Below, the distance to the site's neighbours, substitution energy, gap between filled and empty levels and change in volume per atom of 12 sulfur-doped crystals that contain oxygen are shown. These values were obtained from r2SCAN calculations in the unnamed code.

| crystal | crystal structure | defect | mean distance to neighbours (Å) | substitution energy (eV) | gap between filled and empty levels (eV) | change in volume (%) |
|---|---|---|---|---|---|---|
| YBi2BrO4 | P4/mmm | S-doped, cell of 32 atoms | 3.648 | 2.7 | 0.000 | -1.47 |
| PbO2 | Pbcn | S-doped, cell of 24 atoms | 2.507 | 2.5 | 0.021 | 4.69 |
| CaNi4O8 | R-3m | S-doped, cell of 26 atoms | 2.191 | 1.2 | 0.097 | 1.37 |
| Bi2SeO2 | I4/mmm | S-doped, cell of 25 atoms | 3.532 | 0.0 | 0.923 | -0.92 |
| MgVO3 | Cmcm | S-doped, cell of 40 atoms | 2.052 | 3.5 | 1.273 | 2.02 |
| Ta2O5 | Cmmm | S-doped, cell of 42 atoms | 2.389 | 4.1 | 2.081 | 0.28 |
| CaMoO4 | I4_1/a | S-doped, cell of 24 atoms | 2.173 | 3.7 | 2.550 | 6.14 |
| NbGaO4 | C2/m | S-doped, cell of 36 atoms | 2.253 | 4.2 | 2.944 | 3.29 |
| YGaO3 | P6_3cm | S-doped, cell of 30 atoms | 2.196 | 3.5 | 3.152 | 4.47 |
| LiNbO3 | R-3 | S-doped, cell of 40 atoms | 2.400 | 3.6 | 3.211 | 3.88 |
| Ba2LaNbO6 | C2/m | S-doped, cell of 40 atoms | 2.492 | 2.9 | 3.334 | 2.85 |
| Ca2SiO4 | I4/mmm | S-doped, cell of 35 atoms | 2.164 | 6.5 | 4.279 | 6.10 |

Crystals with a higher substitution energy mostly have a larger gap between filled and empty levels as well. This is a tendency, not a strict rule. Against this tendency, the gap between filled and empty levels of S-doped Ta2O5 (2.081 eV) is smaller than that of S-doped Ba2LaNbO6 (3.334 eV), although S-doped Ta2O5 has a higher substitution energy (4.1 eV against 2.9 eV). S-doped YBi2BrO4 and S-doped Bi2SeO2 also go against the tendency. S-doped YBi2BrO4 has the higher substitution energy (2.7 eV against 0.0 eV). Yet its gap between filled and empty levels is smaller than that of S-doped Bi2SeO2: 0.000 eV against 0.923 eV. All defects are taken as neutral, and their energies refer to atoms exchanged with the pure elements.